Computed layer spacing, density of states near the Fermi level and band gap: sheets that contain antimony

For 6 sheets that contain antimony, the layer spacing, density of states near the Fermi level and band gap were calculated with LDA. The calculations were run in CP2K, and the results are collected in the table.

| crystal | form | layer spacing (Å) | DOS within 0.2 eV of the Fermi level (states/eV per atom) | band gap (eV) |
|---|---|---|---|---|
| GaSb | parallel, Sb over Ga | 9.104 | 0.4 | 0.0 |
| GaSb3Te2Se4 | 2 layers | 9.338 | 0.1 | 0.0 |
| GeSb2S4 | parallel, S over Sb | 12.484 | 0.1 | 0.0 |
| GeSb2Se4 | parallel, Se over a deeper Se | 12.675 | 0.1 | 0.0 |
| SbP2 | 2 layers | 3.719 | 0.2 | 0.0 |
| Ni2SbTe2 | 3 layers | 7.734 | 0.5 | 0.0 |

For GeSb2Se4, a layer spacing of 12.675 Å is calculated, which is the largest in the table. The smallest layer spacing is that of SbP2, 3.719 Å. A tendency can be seen for the density of states near the Fermi level to be lower in crystals whose layer spacing is larger. This does not hold for every pair. GaSb has a larger layer spacing than SbP2 (9.104 Å against 3.719 Å), but a higher density of states near the Fermi level (0.4 states/eV per atom against 0.2 states/eV per atom).